# Films with (001) faces: mean nearest-neighbour distance, minimum direct gap and electron affinity

For each of 11 films with (001) faces, the mean nearest-neighbour distance, minimum direct gap and electron affinity were calculated with r2SCAN in the unnamed plane-wave code and entered in the table below.

```
crystal	crystal structure	film	mean nearest-neighbour distance (Å)	minimum direct gap (eV)	electron affinity (eV)
Ga2O3(001)	C2/m	22.6 Å	1.851	1.76	5.32
CdO(001)	P4_2/mnm	7.2 Å	2.113	0.90	5.03
Al2Ga2GeO8(001)	C2/m	7.6 Å	1.811	2.02	4.98
Pb2TeSe(001)	C2/m	21.8 Å	3.050	0.78	3.45
CO2(001)	P4_12_12	7.1 Å	1.316	6.30	3.31
LiNbO3(001)	C2/c	9.8 Å	1.857	3.24	3.27
PbS(001)	rock salt	11.8 Å	2.705	1.76	2.88
GaBiO3(001)	Pcca	5.0 Å	2.029	2.69	2.57
HfO2(001)	rutile	9.6 Å	1.971	4.57	1.73
NaMgF3(001)	Pnma	10.7 Å	2.015	6.86	1.56
RbF(001)	rock salt	23.0 Å	2.796	5.76	0.33
```

No crystal in the table exceeds Ga2O3(001) in electron affinity (5.32 eV), and none falls below RbF(001) (0.33 eV). The electron affinity and the minimum direct gap broadly run against each other: crystals whose electron affinity is larger mostly have a smaller minimum direct gap. CO2(001) and GaBiO3(001) do not fit the pattern. With 3.31 eV, CO2(001) has a larger electron affinity than GaBiO3(001) with 2.57 eV, yet the minimum direct gap of CO2(001) (6.30 eV) is larger than that of GaBiO3(001) (2.69 eV). Ga2O3(001) and Pb2TeSe(001) likewise depart from the tendency. With 5.32 eV against 3.45 eV, Ga2O3(001) has the larger electron affinity, but its minimum direct gap (1.76 eV) is larger than that of Pb2TeSe(001) (0.78 eV). With nearly equal electron affinity, 3.31 eV for CO2(001) and 3.27 eV for LiNbO3(001), the two crystals differ clearly in minimum direct gap: 6.30 eV against 3.24 eV.